**Table of elastic constant C11, elastic constant C44 and shear modulus for crystals of space group I4mm that contain germanium**

The 16 crystals of space group I4mm that contain germanium in the table below were calculated with PET-OMat-S in UPET, and for each we give the elastic constant C11, elastic constant C44 and shear modulus.

```
crystal     C11 (GPa)  C44 (GPa)  shear modulus (GPa)
LuCo2GeSn      156.27       53.8                   48
VW2Si3Ge3      297.09      148.0                  134
Nb2VSi5Ge      208.81      149.0                   99
NaRhGe3         78.14       14.6                   14
TaW2Si3Ge3     298.57      146.9                  135
YbNi2SiGe      197.98       64.1                   53
MoSiGe         323.82      147.2                  141
NdIrGe3        147.01       35.1                   38
BaCuGe3         85.38       38.8                   28
VSiGe          221.74      152.9                  102
DyCo2GeSn      163.27       61.2                   53
CeNi2SiGe      194.75       51.4                   51
NbW2Si3Ge3     290.82      141.9                  131
CdRhGe3         86.95       12.7                   15
W3MoSi4Ge4     399.79      142.9                  138
SrNiGe3        107.71       40.1                   35
```

Looking at the elastic constant C11, the largest value belongs to W3MoSi4Ge4 (399.79 GPa) and the smallest to NaRhGe3 (78.14 GPa). As a rule, though not a strict one, the shear modulus increases along with the elastic constant C11.

The trend does not hold for CeNi2SiGe and DyCo2GeSn. Although the elastic constant C11 of CeNi2SiGe is higher (194.75 GPa versus 163.27 GPa), its shear modulus (51 GPa) is lower than that of DyCo2GeSn (53 GPa). Down the group, the elastic constant C11 shows no steady trend: VW2Si3Ge3 297.09 GPa, NbW2Si3Ge3 290.82 GPa, TaW2Si3Ge3 298.57 GPa. Averaged over the 4 crystals that contain tungsten, the elastic constant C11 is 321.57 GPa. For the remaining crystals it is 164.32 GPa.